The table below lists the change in volume per atom, substitution energy and distance to the site's neighbours of 8 point defects in crystals that contain oxygen, which I calculated with PET-OMat-S in UPET 0.3.1.

```
crystal,crystal structure,defect,change in volume (%),substitution energy (eV),mean distance to neighbours (Å)
SiO2,P3_221,"Se-doped, cell of 27 atoms",3.42,7.9,1.8586
Al2GaInO6,P-3m1,"Sn-doped, cell of 40 atoms",2.92,5.2,2.0196
CaAl2O4,P2_1/m,"Na-doped, cell of 28 atoms",0.60,4.2,2.5094
Si2SnO6,C2,"Bi-doped, cell of 36 atoms",1.63,2.3,2.1508
HfGeO4,Cmmm,"In-doped, cell of 24 atoms",4.31,1.5,2.1820
Cu2GeO4,I4_1/amd,"Ga-doped, cell of 28 atoms",-0.11,0.2,1.8843
Ag5Pb2O6,P-31m,"Sn-doped, cell of 26 atoms",-1.90,-2.0,2.1390
Ba2TiSnO6,Fm-3m,"Sc-doped, cell of 40 atoms",0.10,-3.6,2.1394
```

Broadly, I see change in volume per atom and substitution energy rising and falling together here, in the sense that a larger change in volume per atom tends to come with a higher substitution energy. I would point to In-doped HfGeO4 and Sn-doped Al2GaInO6 as a case that goes against this. Although In-doped HfGeO4 has the larger change in volume per atom (4.31 %, compared with 2.92 %), its substitution energy (1.5 eV) is lower than that of Sn-doped Al2GaInO6 (5.2 eV). Of the crystals in the table, In-doped HfGeO4 has the largest change in volume per atom (4.31 %) and Sn-doped Ag5Pb2O6 the smallest (-1.90 %).